We tabulate the ionisation energy and band gap for 11 films with (110) faces. Every entry was calculated. The method is HSE06, and the program is the unnamed code. Before these calculations, the structures had been relaxed with PBEsol.

| crystal | crystal structure | film | ionisation energy (eV) | band gap (eV) |
|---|---|---|---|---|
| YNiBi(110) | half-Heusler | 9.0 Å | 3.516 | 0.314 |
| TiNiGe(110) | – | 8 Å, Ge at the surface | 4.261 | 0.432 |
| PbS(110) | rock salt | 18.8 Å | 4.480 | 0.561 |
| YSc2N3(110) | I4/mmm | 6.9 Å | 3.655 | 1.114 |
| BaSrBiCl(110) | P4/mmm | 6.6 Å | 3.626 | 1.256 |
| InAs(110) | – | 11 Å, As at the surface | 5.238 | 1.292 |
| Cu4SeO(110) | P-43m | 6.6 Å | 5.806 | 1.648 |
| GaP(110) | zinc blende | 15.4 Å | 5.780 | 1.748 |
| AlP(110) | zinc blende | 11.6 Å | 6.271 | 1.937 |
| CuCl(110) | zinc blende | 9.4 Å | 6.417 | 2.746 |
| TiO2(110) | I4_1/amd | 12.0 Å | 7.787 | 3.797 |

The ionisation energy mostly grows with the band gap. A few crystals may break this pattern. An exception: BaSrBiCl(110) has a band gap of 1.256 eV, above the 0.432 eV of TiNiGe(110). Its ionisation energy, 3.626 eV, is lower than the 4.261 eV of TiNiGe(110). Of all crystals here, TiO2(110) has the largest band gap. Its value is 3.797 eV. The smallest band gap is that of YNiBi(110), at 0.314 eV.